Crystals of the CdI2 type: calculated density and lattice parameter c

We calculated the density and lattice parameter c of 13 crystals of the CdI2 type with PET-OMat-S as implemented in UPET, and the table that follows reports the values obtained.

```
crystal  density (g/cm³)   c (Å)
NiIr2             18.227  6.3766
Ni2Pt             13.608  6.2325
Cu2Au             12.610  6.3449
Co2Rh             10.018  6.2224
Cu2Rh              9.971  6.3489
Ni2Cu              9.064  6.1479
Co2Ni              9.048  6.0853
Al2Au              8.107  6.2155
Nb2N               7.912  4.8768
VMn2               7.617  6.2759
V2N                6.061  4.4228
Ti2Co              5.822  6.2077
CdSi2              4.583  4.9834
```

At the upper end of the density values stands NiIr2 with 18.227 g/cm³, and at the lower end stands CdSi2 with 4.583 g/cm³. As a rule, though not without exceptions, the crystals with a larger lattice parameter c are also those with a higher density. One pair that departs from this trend is VMn2 and Ni2Cu. Although the lattice parameter c of VMn2 is larger (6.2759 Å compared with 6.1479 Å), its density of 7.617 g/cm³ is lower than the 9.064 g/cm³ found for Ni2Cu. Another exception is found when Cu2Rh is compared with Ni2Pt. With 6.3489 Å against 6.2325 Å, Cu2Rh has the larger lattice parameter c of the two, yet its density is lower, namely 9.971 g/cm³ as opposed to 13.608 g/cm³ for Ni2Pt. For Ni2Pt the lattice parameter c is 6.2325 Å and for Ti2Co it is 6.2077 Å, so the two hardly differ, yet the density amounts to 13.608 g/cm³ in the first case and 5.822 g/cm³ in the second. The 4 crystals that contain nickel have a mean density of 12.487 g/cm³, while the remaining crystals average 8.078 g/cm³.